**Crystals of two elements: density of states near the Fermi level and Fermi velocity**

For 11 crystals of two elements, the density of states near the Fermi level and Fermi velocity were calculated with WC using FLEUR. The results are given in the table. Structural relaxation was carried out beforehand with LDA. Values of the mean atomic mass were obtained from the formula, not from the calculations.

```json
[
  {"crystal": "Ta2N", "structure": "R-3m", "DOS within 0.2 eV of the Fermi level (states/eV per atom)": 0.59, "mean Fermi velocity (×10⁵ m/s)": 4.328, "mean atomic mass (u)": 125},
  {"crystal": "MnCo2", "structure": "CdI2 type", "DOS within 0.2 eV of the Fermi level (states/eV per atom)": 1.48, "mean Fermi velocity (×10⁵ m/s)": 2.957, "mean atomic mass (u)": 58},
  {"crystal": "InPd3", "structure": "Cu3Au type", "DOS within 0.2 eV of the Fermi level (states/eV per atom)": 0.78, "mean Fermi velocity (×10⁵ m/s)": 3.654, "mean atomic mass (u)": 109},
  {"crystal": "Fe2Ni", "structure": "I4/mmm", "DOS within 0.2 eV of the Fermi level (states/eV per atom)": 0.84, "mean Fermi velocity (×10⁵ m/s)": 3.380, "mean atomic mass (u)": 57},
  {"crystal": "CoSi2", "structure": "fluorite", "DOS within 0.2 eV of the Fermi level (states/eV per atom)": 0.33, "mean Fermi velocity (×10⁵ m/s)": 7.611, "mean atomic mass (u)": 38},
  {"crystal": "TiMo", "structure": "Cmmm", "DOS within 0.2 eV of the Fermi level (states/eV per atom)": 1.07, "mean Fermi velocity (×10⁵ m/s)": 4.970, "mean atomic mass (u)": 72},
  {"crystal": "AlRh", "structure": "CsCl type", "DOS within 0.2 eV of the Fermi level (states/eV per atom)": 0.26, "mean Fermi velocity (×10⁵ m/s)": 5.819, "mean atomic mass (u)": 65},
  {"crystal": "ZnCu3", "structure": "R-3m", "DOS within 0.2 eV of the Fermi level (states/eV per atom)": 0.28, "mean Fermi velocity (×10⁵ m/s)": 10.351, "mean atomic mass (u)": 64},
  {"crystal": "W2N", "structure": "R-3m", "DOS within 0.2 eV of the Fermi level (states/eV per atom)": 0.54, "mean Fermi velocity (×10⁵ m/s)": 4.100, "mean atomic mass (u)": 127},
  {"crystal": "MnNi", "structure": "R-3m", "DOS within 0.2 eV of the Fermi level (states/eV per atom)": 1.57, "mean Fermi velocity (×10⁵ m/s)": 2.932, "mean atomic mass (u)": 57},
  {"crystal": "Fe3Rh", "structure": "R-3m", "DOS within 0.2 eV of the Fermi level (states/eV per atom)": 0.93, "mean Fermi velocity (×10⁵ m/s)": 3.673, "mean atomic mass (u)": 68}
]
```

Of the crystals in the table, MnNi has the highest density of states near the Fermi level (1.57 states/eV per atom) and AlRh the lowest density of states near the Fermi level (0.26 states/eV per atom). A higher density of states near the Fermi level is mostly accompanied by a lower Fermi velocity in this table. Although the density of states near the Fermi level of TiMo (1.07 states/eV per atom) is higher than that of InPd3 (0.78 states/eV per atom), the Fermi velocity of TiMo (4.970 ×10⁵ m/s) is higher than that of InPd3 (3.654 ×10⁵ m/s).